**How crystals that contain lithium compare in volume per atom and density**

For 10 crystals that contain lithium, the volume per atom and density were calculated with r2SCAN in VASP, and the table gathers the results. Unlike the other columns, the mean atomic mass comes straight from the formula rather than from the calculations. Some of the crystals in this list exist only on paper, and calculations of this kind do not reveal which of them can be made.

\begin{tabular}{lrrrr}
\hline
crystal & structure & mean atomic mass (u) & volume per atom (Å³) & density (g/cm³) \\
\hline
Na2Li2TeSe3 & P3m1 & 53.05 & 23.9 & 3.7 \\
Ca2LiGe & F-43m & 39.93 & 23.8 & 2.8 \\
LiSn2As2 & R-3m & 78.84 & 23.7 & 5.5 \\
LiInGe & half-Heusler & 64.80 & 21.1 & 5.1 \\
NaLiSO & P3m1 & 19.50 & 16.4 & 2.0 \\
LiIr6P4 & P-6m2 & 116.74 & 14.0 & 13.8 \\
Li2PtC2 & P-3m1 & 46.60 & 13.3 & 5.8 \\
LiIO4 & I4\_1/a & 32.97 & 12.2 & 4.5 \\
BaCaLi2H6 & Fm-3m & 19.73 & 11.2 & 2.9 \\
Li6WO6 & R-3 & 24.73 & 9.8 & 4.2 \\
\hline
\end{tabular}

Crystals with a higher density tend to have a higher mean atomic mass as well. The rule does not hold for every pair. Li2PtC2 has a higher density than LiInGe (5.8 g/cm³ against 5.1 g/cm³), yet a lower mean atomic mass (46.60 u against 64.80 u).

LiInGe has heavier atoms than Li2PtC2, yet it is the less dense crystal. The explanation lies in the volume per atom, 21.1 Å³ for LiInGe and 13.3 Å³ for Li2PtC2. Dividing the mean atomic mass by this larger volume gives LiInGe the lower density. NaLiSO has the lowest density in the set, 2.0 g/cm³, while that of LiIr6P4 is the highest, at 13.8 g/cm³.